### Calculated distance to the site's neighbours, substitution energy and change in volume per atom of hafnium-doped crystals

All of the numbers in the following table come from calculations with r2SCAN, run in VASP. They give the distance to the site's neighbours, substitution energy and change in volume per atom of 8 hafnium-doped crystals.

| crystal | crystal structure | defect | mean distance to neighbours (Å) | substitution energy (eV) | change in volume (%) |
|---|---|---|---|---|---|
| TaNbAsP | Pc | Hf-doped, cell of 32 atoms | 2.6151 | -0.3 | 0.7 |
| Zr2InN | P6_3/mmc | Hf-doped, cell of 32 atoms | 2.2161 | 0.1 | -0.3 |
| TaNb2VN4 | Pmm2 | Hf-doped, cell of 32 atoms | 2.2104 | -0.4 | 0.6 |
| NiO | R-3m | Hf-doped, cell of 28 atoms | 2.0859 | -3.0 | 4.0 |
| ZrPdAs | P-62m | Hf-doped, cell of 27 atoms | 2.9382 | 0.4 | -0.2 |
| CdAs2 | I4_122 | Hf-doped, cell of 24 atoms | 2.6441 | 0.9 | -1.0 |
| TiCr2 | cubic Laves | Hf-doped, cell of 24 atoms | 2.8866 | 0.1 | 1.3 |
| TiNbAl2Ru4 | R-3m | Hf-doped, cell of 32 atoms | 2.6796 | -0.1 | 0.4 |

If we sort the table by distance to the site's neighbours, Hf-doped ZrPdAs comes out on top with 2.9382 Å, and Hf-doped NiO sits at the bottom with 2.0859 Å. As a rule of thumb for this table, a larger distance to the site's neighbours mostly comes with a higher substitution energy, even if not every pair of crystals follows it. Not every pair follows the trend, however. Hf-doped TiCr2 has a larger distance to the site's neighbours than Hf-doped CdAs2, with 2.8866 Å compared with 2.6441 Å, but its substitution energy of 0.1 eV is lower than the 0.9 eV of Hf-doped CdAs2. It can also help to split the table into groups. The 3 crystals that contain arsenic have a mean distance to the site's neighbours of 2.7325 Å, while the rest have a mean of 2.4157 Å. The defect energies shown are for neutral defects, with atoms exchanged with the pure elements.